Table of mean nearest-neighbour distance and effective electron mass, calculated with optB88-vdW in CP2K, covering 17 crystals that contain scandium. The mean atomic mass is not a calculated result but follows from the formula.

| crystal | structure | mean atomic mass (u) | mean nearest-neighbour distance (Å) | electron mass (mₑ) |
|---|---|---|---|---|
| ScAlN2 | R-3m | 25 | 2.122 | 0.39 |
| ScN | P6_3/mmc | 29 | 2.146 | 0.37 |
| YScAl2N4 | P2/m | 30 | 2.157 | 0.37 |
| YSc2AlN4 | Pmmm | 33 | 2.186 | 0.27 |
| ScPS4 | I-4 | 34 | 2.146 | 2.39 |
| Sc2AlInN4 | P3m1 | 36 | 2.036 | 0.30 |
| Sc5In2N7 | C2/m | 39 | 2.241 | 0.42 |
| YScGaN3 | Imm2 | 41 | 2.217 | 0.38 |
| YSc2InN4 | I-4m2 | 44 | 2.257 | 0.32 |
| YSc2InN4 | Pmmm | 44 | 2.320 | 0.31 |
| ScInN2 | R-3m | 47 | 2.293 | 0.40 |
| YScInN3 | Imm2 | 48 | 2.309 | 0.41 |
| ScZnAsSe | R3m | 66 | 2.527 | 0.18 |
| Sc2TeSe2 | R3m | 75 | 2.752 | 0.51 |
| CaLuScTe2Se2 | P2/m | 96 | 2.806 | 0.38 |
| Sc2Ge2Te5 | P-3m1 | 97 | 2.951 | 0.57 |
| ScPtSb | half-Heusler | 121 | 2.778 | 0.13 |

- Sc2Ge2Te5 has the largest mean nearest-neighbour distance, at 2.951 Å. Sc2AlInN4 has the smallest, at 2.036 Å.
- Where the mean nearest-neighbour distance is larger, the mean atomic mass tends to be higher as well.
- YScAl2N4 goes against this: its mean nearest-neighbour distance is larger than that of Sc2AlInN4 (2.157 Å against 2.036 Å), yet its mean atomic mass of 30 u is lower than the 36 u of Sc2AlInN4.
- For Sc2TeSe2 and ScPtSb the mean nearest-neighbour distance is almost equal (2.752 Å, 2.778 Å), while the mean atomic mass is 75 u for the first and 121 u for the second.